**Calculated formation energy and volume per atom of crystals that contain selenium**

Below are 10 crystals that contain selenium with their formation energy and volume per atom, each calculated with PBEsol using VASP.

| crystal | formation energy (eV/atom) | volume per atom (Å³) |
|---|---|---|
| Hf4TeSe2S5 (Cm) | -1.422 | 23.751 |
| Mg4CdSe2S3 (R3m) | -1.170 | 24.382 |
| HfCu2HgSeS3 (Cm) | -0.599 | 21.345 |
| MgGa2Te2Se2 (C2) | -0.587 | 28.195 |
| Cd4Te2SeS (R3m) | -0.449 | 30.216 |
| Cd2TeSe (P-3m1) | -0.350 | 24.670 |
| FeNi2Se4 (spinel) | -0.303 | 16.694 |
| FeCu3Se2S2 (Cmm2) | -0.257 | 19.108 |
| SnSe (zinc blende) | -0.119 | 36.863 |
| Cr3Te2Se (P-6m2) | 0.069 | 20.894 |

- The formation energy ranges from -1.422 eV/atom for Hf4TeSe2S5 to 0.069 eV/atom for Cr3Te2Se.
- The table reveals no clear link between the formation energy and the volume per atom.
- The mean formation energy is -0.779 eV/atom for the 5 crystals that contain sulfur and -0.258 eV/atom for all other entries.